For 12 crystals of space group P3_121, the band gaps were calculated with r2SCAN, using VASP 6.6.1, and are given in the following table. The structures used here are those obtained earlier by relaxation with PBEsol. No calculation enters the mean atomic mass, which is given by the formula of each crystal.

```
crystal  band gap (eV)  mean atomic mass (u)
HgSe              0.00                   140
HgS               0.00                   116
BaHgO2            2.87                    92
Se                0.62                    79
HfO2              4.97                    70
BaZnO2            2.88                    59
InAsO4            2.99                    42
Al2O3             4.27                    20
AlPO4             6.34                    20
SiO2              6.46                    20
BPO4              7.92                    18
CO2               6.91                    15
```

A higher mean atomic mass goes, as a rule, with a smaller band gap. An exception is HfO2 compared with InAsO4. Although HfO2 has the higher mean atomic mass, 70 u against 42 u, its band gap of 4.97 eV is larger than the 2.99 eV of InAsO4. Of the crystals listed, 9 contain oxygen. Their mean band gap is 5.07 eV, while that of the others is 0.21 eV.